The table lists the change in volume per atom and substitution energy of 19 point defects in crystals that contain potassium, calculated with r2SCAN in the unnamed code.

| crystal | crystal structure | defect | change in volume (%) | substitution energy (eV) |
|---|---|---|---|---|
| KHg2 | Imma | Na-doped, cell of 24 atoms | −2.458 | 0.2 |
| KCaCO3F | P-6m2 | Na-doped, cell of 28 atoms | −2.436 | 0.4 |
| K2PdCl4 | P4/mmm | Sr-doped, cell of 28 atoms | −2.299 | −1.9 |
| KCdSb | P4/nmm | Ge-doped, cell of 24 atoms | −1.682 | 1.3 |
| KPd2O3 | R-3m | Sr-doped, cell of 48 atoms | −0.646 | −1.9 |
| K2GeSnSb2 | P3m1 | In-doped, cell of 48 atoms | −0.001 | 0.5 |
| K3I2Cl | P-3m1 | Te-doped, cell of 24 atoms | 0.116 | 2.7 |
| KNaSe | half-Heusler | P-doped, cell of 24 atoms | 0.296 | 3.5 |
| KY2CuS4 | Cmcm | Pd-doped, cell of 32 atoms | 0.555 | 0.9 |
| K3NaSe2O8 | P-3m1 | V-doped, cell of 42 atoms | 0.710 | −3.9 |
| KHgAs | P6_3/mmc | In-doped, cell of 24 atoms | 1.116 | 0.2 |
| K2AuBr4 | P4/mmm | Rb-doped, cell of 28 atoms | 1.319 | 0.0 |
| KCuH3 | I4/mcm | Rb-doped, cell of 40 atoms | 1.723 | 0.2 |
| K2Ag2SiGeO6 | C2 | Hg-doped, cell of 36 atoms | 1.754 | 1.2 |
| K2Na3Br5 | I4/mmm | Cs-doped, cell of 50 atoms | 1.986 | 0.4 |
| K2NbSbO6 | Pmm2 | Sr-doped, cell of 40 atoms | 2.117 | −2.8 |
| KNaMg2F6 | P4/mmm | Cs-doped, cell of 40 atoms | 2.303 | 0.8 |
| KNi2Se2 | I4/mmm | Mn-doped, cell of 25 atoms | 3.225 | −1.7 |
| K6Si2O7 | P2_1/c | F-doped, cell of 30 atoms | 5.327 | 1.5 |

There is no clear link between change in volume per atom and substitution energy here. Each defect is neutral, and its energy counts atoms as exchanged with the pure elements.